## Computed elastic constant C12, formation energy, band gap and transverse speed of sound of selected crystals that contain lutetium

Listed here are 10 crystals that contain lutetium together with their elastic constant C12, formation energy, band gap and transverse speed of sound. The values come from PBE calculations run in CP2K.

```
crystal,structure,C12 (GPa),formation energy (eV/atom),band gap (eV),transverse speed of sound (km/s)
Lu2Zr2O7,Fd-3m,97,-3.4068,2.38,3.4
LuGa2InO6,P-3m1,122,-2.1626,1.50,3.2
Lu2Hf2O7,Fd-3m,101,-3.5518,3.00,3.2
LuAl2,cubic Laves,35,-0.4899,0.00,3.1
LaLuO3,P6_3/mmc,110,-3.4346,3.20,2.8
LuH2,fluorite,65,-0.6886,0.00,2.6
LuNiSb,half-Heusler,50,-0.8411,0.21,2.5
LuNiP,half-Heusler,78,-0.9497,0.53,2.4
LuTaO4,I4_1/amd,72,-3.1725,4.29,2.1
LuGa3,Cu3Au type,44,-0.4761,0.00,2.1
```

The elastic constant C12 ranges from 35 GPa for LuAl2 to 122 GPa for LuGa2InO6. On the whole, the formation energy and the elastic constant C12 move in opposite directions: a higher formation energy mostly goes with a lower elastic constant C12.

For LuGa2InO6 and Lu2Zr2O7, the relation is reversed. The formation energy of LuGa2InO6 is higher (-2.1626 eV/atom against -3.4068 eV/atom), but its elastic constant C12 is higher (122 GPa against 97 GPa). Taking only the 5 crystals that contain oxygen, the elastic constant C12 averages 100 GPa. The remaining crystals average 54 GPa.